The calculated minimum direct gap, mean nearest-neighbour distance and maximum zone-centre phonon frequency without LO shift of a set of crystals of four elements

Using GFN1-xTB in tblite 0.8.0, we calculated the minimum direct gap, mean nearest-neighbour distance and maximum zone-centre phonon frequency without LO shift of 6 crystals of four elements, and the results are collected in the table below.

| crystal | minimum direct gap (eV) | mean nearest-neighbour distance (Å) | max. phonon at Γ, no LO shift (cm⁻¹) |
|---|---|---|---|
| CuAg3Br2Cl2 (R-3m) | 1.22 | 2.761 | 235.3 |
| WMoSe3S (Cm) | 1.48 | 2.483 | 380.9 |
| W2Mo2TeS7 (P3m1) | 0.72 | 2.455 | 447.8 |
| Si4GeSnN8 (R3m) | 2.85 | 1.882 | 747.0 |
| ZrSi4GeN8 (Pm) | 1.85 | 1.775 | 996.0 |
| GaB3P2N2 (Imm2) | 1.28 | 1.728 | 1208.7 |

Sorting the crystals by mean nearest-neighbour distance puts them in exactly the reverse of their order by maximum zone-centre phonon frequency without LO shift, with no exceptions. The maximum zone-centre phonon frequency without LO shift spans the range from 235.3 cm⁻¹ for CuAg3Br2Cl2 to 1208.7 cm⁻¹ for GaB3P2N2.